The table below gives the density, bulk modulus, shear modulus and lattice parameter a of 11 crystals of space group Fd-3m that contain oxygen, which I calculated with PBE in the unnamed code. Because PBE usually gives slightly larger volumes than measured, the densities here are likely slightly too low.

| crystal | density (g/cm³) | bulk modulus (GPa) | shear modulus (GPa) | a (Å) |
|---|---|---|---|---|
| AgPO3 | 6.2 | 197.89 | 82.85 | 9.290 |
| La2Si2O7 | 5.8 | 191.11 | 91.07 | 10.069 |
| VAgO3 | 5.5 | 142.35 | 31.15 | 9.970 |
| TaAgO3 | 7.7 | 127.38 | 59.13 | 10.528 |
| AgSbO3 | 6.5 | 123.23 | 61.16 | 10.430 |
| In3O4 | 6.6 | 121.20 | 35.71 | 9.386 |
| AgNbO3 | 5.7 | 118.89 | 49.78 | 10.518 |
| CsSe2O6 | 5.2 | 109.13 | 81.47 | 9.951 |
| MnO2 | 4.3 | 105.21 | 67.58 | 8.121 |
| TiO2 | 1.8 | 91.43 | 17.52 | 8.394 |
| LiReO4 | 5.0 | 34.09 | 10.48 | 8.820 |

As a rule, a larger lattice parameter a goes with a higher density in this table, with some exceptions. AgNbO3 and In3O4 go against this: AgNbO3 has the larger lattice parameter a of the two (10.518 Å against 9.386 Å), yet its density is lower (5.7 g/cm³ against 6.6 g/cm³). I find a mean density of 6.3 g/cm³ for the 5 crystals that contain silver and of 4.8 g/cm³ for the remainder.